Values of volume per atom and minimum optical phonon frequency in a set of crystals of three elements

Below are PBE+D3 values of volume per atom and minimum optical phonon frequency for 7 crystals of three elements, all calculated with CP2K 2026.2.

\begin{tabular}{lrr}
\hline
crystal & volume per atom (Å³) & min. optical phonon at Γ (cm⁻¹) \\
\hline
InBP2 (R3m) & 18.29 & 85.62 \\
ZnIn2S4 (I-4) & 23.78 & 83.67 \\
In2AsP (P-4m2) & 27.63 & 64.36 \\
Cd2TeS (P3m1) & 30.24 & 21.80 \\
ZnCdTe2 (P3m1) & 31.99 & 50.12 \\
InAlSb2 (R3m) & 32.68 & 38.52 \\
GaInTe2 (P-6m2) & 33.93 & 30.34 \\
\hline
\end{tabular}

The volume per atom is largest for GaInTe2, at 33.93 Å³, and smallest for InBP2, at 18.29 Å³. Across the table, a larger volume per atom generally occurs with a lower minimum optical phonon frequency. The trend does not hold for InAlSb2 and Cd2TeS, among others: InAlSb2 has the larger volume per atom of the two (32.68 Å³ against 30.24 Å³) but a higher minimum optical phonon frequency (38.52 cm⁻¹ against 21.80 cm⁻¹). Averaged over the 3 crystals that contain tellurium, the volume per atom is 32.05 Å³, against 25.59 Å³ for the rest.